The 19 crystals of four elements below are listed with their density, Debye temperature and bulk modulus, computed by PET-OMat-S in UPET.

```
crystal,density (g/cm³),elastic Debye temperature (K),bulk modulus (GPa)
Cs2HfPCl (P-6m2),4.2,121.97,27
Mg4ZnTe3S2 (R3m),3.5,229.92,41
InAgSeS (Cc),5.1,192.34,47
Cd12TeSe2S9 (P31m),4.8,203.90,49
Cd4SnSe3S2 (R-3m),6.2,239.74,60
HfTiPb2N4 (Cm),8.4,258.67,76
NiCuSnBi (P3m1),9.6,236.90,83
YFeBi2O6 (R3),7.6,291.57,91
SrMgZnN2 (P2/c),4.8,521.54,100
YAl2InN4 (P-42m),4.8,488.88,145
TiAlCoPt (P4mm),9.7,307.44,148
Ba2LaAl3O9 (P-3m1),5.9,509.04,156
CoPd3Pt4Si8 (Pm),9.7,339.67,163
MnFeNi9Pt (P3m1),10.0,438.19,190
AlCuIrRu (P4mm),11.8,361.27,196
Ti4NbCrN6 (P-3m1),6.0,736.75,254
ZrTi2MoC4 (C2/m),6.3,776.58,257
Ti2VCN2 (P-3m1),5.4,892.86,271
TaV4WC6 (P-6),9.0,665.40,314
```

- Extremes of Debye temperature: maximum 892.86 K (Ti2VCN2), minimum 121.97 K (Cs2HfPCl).
- The table shows a broad positive relation between bulk modulus and Debye temperature: a higher bulk modulus usually accompanies a higher Debye temperature.
- Counter to this, CoPd3Pt4Si8 combines a higher bulk modulus than SrMgZnN2 (163 GPa against 100 GPa) with a lower Debye temperature (339.67 K against 521.54 K).
- The tendency also fails for AlCuIrRu relative to Ba2LaAl3O9. With a higher bulk modulus (196 GPa against 156 GPa), AlCuIrRu has a Debye temperature of 361.27 K, which is lower than the 509.04 K of Ba2LaAl3O9.
- The 3 crystals that contain carbon have a mean Debye temperature of 778.28 K, the remaining ones 342.36 K.